Below are the mean nearest-neighbour distance and electron–phonon coupling constant of 10 crystals that contain zirconium. The calculations used r2SCAN as implemented in the unnamed code.

| crystal | structure | mean nearest-neighbour distance (Å) | electron–phonon coupling λ |
|---|---|---|---|
| ZrAu | P4/nmm | 2.87 | 0.27 |
| Zr3Al3Cu2Pd | P-62m | 2.61 | 0.25 |
| ZrHfSiB | P4/mmm | 2.56 | 0.37 |
| Zr4O | Pm-3m | 2.46 | 0.42 |
| ZrTa3Al2C2 | P3m1 | 2.36 | 0.31 |
| Zr5C2N3 | P-6m2 | 2.33 | 0.76 |
| Zr4BN3 | Pm-3m | 2.33 | 0.60 |
| ZrHfN2 | P4/mmm | 2.28 | 0.89 |
| ZrNbN2 | P-6m2 | 2.23 | 0.57 |
| ZrHfNb2N4 | P3m1 | 2.22 | 0.39 |

There is a tendency for the electron–phonon coupling constant to be smaller when the mean nearest-neighbour distance is larger. Zr5C2N3 and ZrHfNb2N4 go against this tendency. Zr5C2N3 has the larger mean nearest-neighbour distance (2.33 Å against 2.22 Å), yet its electron–phonon coupling constant is larger: 0.76 against 0.39. ZrHfN2 has the largest electron–phonon coupling constant in the table, 0.89, and Zr3Al3Cu2Pd has the smallest electron–phonon coupling constant, 0.25. For the 5 entries that contain nitrogen, the mean electron–phonon coupling constant comes to 0.64. The other entries average 0.32.